Computed shear modulus and density across crystals of space group Immm

Here we look at 11 crystals of space group Immm. Their shear modulus and density were calculated in the unnamed plane-wave code with PBEsol, and the table below shows the results.

| crystal | shear modulus (GPa) | density (g/cm³) |
|---|---|---|
| TaNbP2O8 | 149.6 | 6.788 |
| Y2Sc3N5 | 143.4 | 5.113 |
| CoWMo2Si8 | 141.4 | 7.039 |
| SiGeSn6O16 | 100.6 | 6.588 |
| AlIn2Fe3Co6 | 80.3 | 8.815 |
| Cu4Pt | 60.3 | 12.255 |
| Ge3Se2S | 50.3 | 5.462 |
| VCu2 | 49.9 | 8.347 |
| Sn3Se2S | 31.8 | 5.939 |
| Pb3Se2S | 30.9 | 8.166 |
| NaLi5CdBr8 | 14.2 | 3.964 |

For this set of crystals, the shear modulus neither rises nor falls in any recognisable way with the density. The shear modulus is highest for TaNbP2O8, at 149.6 GPa, and lowest for NaLi5CdBr8, at 14.2 GPa. Going down the group in Ge3Se2S 50.3 GPa, Sn3Se2S 31.8 GPa, Pb3Se2S 30.9 GPa, the shear modulus decreases from one member to the next. A mean shear modulus of 37.7 GPa is found for the 3 crystals that contain selenium, against 92.5 GPa for all the others.